### Gap between filled and empty levels and maximum atomic spin moment of point defects in crystals that contain silicon

The table below lists the gap between filled and empty levels and maximum atomic spin moment of 8 point defects in crystals that contain silicon. All values were calculated with r2SCAN in the unnamed plane-wave code. These calculations did not relax the structures themselves. The structures had already been relaxed with PBE.

| crystal | crystal structure | defect | gap between filled and empty levels (eV) | max. spin moment of an atom (μB) |
|---|---|---|---|---|
| ScInSiGeO7 | P1 | N-doped, cell of 33 atoms | 2.00 | 0.614 |
| Si2GeO6 | C2 | 16.7% N | 1.64 | 0.581 |
| SiO2 | I-42d | N-doped, cell of 24 atoms | 1.69 | 0.549 |
| Si | Cmcm | Si vacancy (site 2 of 3), cell of 35 atoms | 0.00 | 0.209 |
| Si4GeSnC2 | Pm | Bi-doped, cell of 32 atoms | 0.00 | 0.173 |
| Cs3La3Si2I4 | Cc | Hf-doped, cell of 24 atoms | 0.42 | 0.165 |
| TiSiO4 | P2 | Sb-doped, cell of 36 atoms | 1.08 | 0.162 |
| SiC | P6_3mc | C vacancy (site 2 of 2), cell of 71 atoms | 0.00 | 0.100 |

As a rule, crystals with a larger maximum atomic spin moment also have a larger gap between filled and empty levels, though the rule does not hold in every case. One exception is given by the Si vacancy in Si and Sb-doped TiSiO4, with values of maximum atomic spin moment of 0.209 μB and 0.162 μB and values of gap between filled and empty levels of 0.00 eV and 1.08 eV. Here the crystal with the larger maximum atomic spin moment, the Si vacancy in Si, has the smaller gap between filled and empty levels. Among these crystals, the maximum atomic spin moment is largest for N-doped ScInSiGeO7, where it reaches 0.614 μB. It is smallest for the C vacancy in SiC, at 0.100 μB. If we pick out the 4 crystals that contain oxygen, their mean maximum atomic spin moment comes to 0.476 μB. The others have a mean maximum atomic spin moment of 0.162 μB.